Table of minimum optical phonon frequency, transverse speed of sound and volume per atom for crystals that contain aluminium

The table lists 9 crystals that contain aluminium together with their minimum optical phonon frequency, transverse speed of sound and volume per atom. All values were calculated with PBEsol in GPAW.

| crystal | structure | min. optical phonon at Γ (cm⁻¹) | transverse speed of sound (km/s) | volume per atom (Å³) |
|---|---|---|---|---|
| VAlFe2 | Heusler | 237.4 | 4.60 | 11.32 |
| Al2PN | P3m1 | 144.4 | 4.48 | 15.01 |
| AlGa2Sb3 | I-4m2 | 52.0 | 2.44 | 28.74 |
| AlCo2W | P4/mmm | 156.7 | 3.57 | 11.99 |
| TiAl5Co | P4/mmm | 194.3 | 4.57 | 15.04 |
| Al2GeSe | I-42d | 77.9 | 2.91 | 23.76 |
| AlNiCu2 | P2/m | 95.8 | 2.60 | 11.72 |
| HfAl2 | cubic Laves | 113.6 | 3.60 | 17.02 |
| SrAlSnH | P3m1 | 110.6 | 2.73 | 21.54 |

Look at the column for the transverse speed of sound. Its largest entry, 4.60 km/s, is that of VAlFe2. Its smallest entry, 2.44 km/s, is that of AlGa2Sb3. There is a general trend between the transverse speed of sound and the minimum optical phonon frequency. It is not strict, but a higher transverse speed of sound mostly means a higher minimum optical phonon frequency. An example against the trend is Al2PN compared with AlCo2W. With 4.48 km/s against 3.57 km/s, Al2PN has the higher transverse speed of sound. Its minimum optical phonon frequency, however, is lower: 144.4 cm⁻¹ against 156.7 cm⁻¹.